## Calculated longitudinal speed of sound, Debye temperature, maximum zone-centre phonon frequency without LO shift and elastic constant C44 of crystals of four elements

Calculations with LDA in VASP 6.6.1 give the longitudinal speed of sound, Debye temperature, maximum zone-centre phonon frequency without LO shift and elastic constant C44 listed below for 10 crystals of four elements.

| crystal | longitudinal speed of sound (km/s) | elastic Debye temperature (K) | max. phonon at Γ, no LO shift (cm⁻¹) | C44 (GPa) |
|---|---|---|---|---|
| Mg2GaAgTe4 (I-42m) | 3.61 | 183.50 | 269 | 19 |
| GaBSbP (P3m1) | 6.01 | 450.52 | 677 | 50 |
| Al2GaSbAs2 (P3m1) | 5.03 | 321.91 | 370 | 32 |
| Ba3ZrHf2O9 (P4/mmm) | 6.47 | 512.22 | 758 | 94 |
| Al5Ni2Cu2Pt (P3m1) | 5.83 | 435.55 | 398 | 69 |
| YInAg2S4 (I-4) | 4.09 | 161.47 | 324 | 11 |
| BaHf2PbO6 (P4/mmm) | 5.84 | 453.07 | 786 | 82 |
| AlGa4As3P2 (R3m) | 5.59 | 384.54 | 441 | 42 |
| GaB2SbAs2 (P3m1) | 5.93 | 454.47 | 644 | 66 |
| Cd6TeSe3S2 (P3m1) | 3.73 | 185.40 | 290 | 13 |

Crystals with a higher Debye temperature tend to have a higher elastic constant C44 as well. One exception concerns GaBSbP and Al5Ni2Cu2Pt. The Debye temperature is higher for GaBSbP (450.52 K) than for Al5Ni2Cu2Pt (435.55 K), while the elastic constant C44 of GaBSbP, at 50 GPa, is lower than that of Al5Ni2Cu2Pt, at 69 GPa. The highest elastic constant C44 in the table belongs to Ba3ZrHf2O9, at 94 GPa, and the lowest to YInAg2S4, at 11 GPa.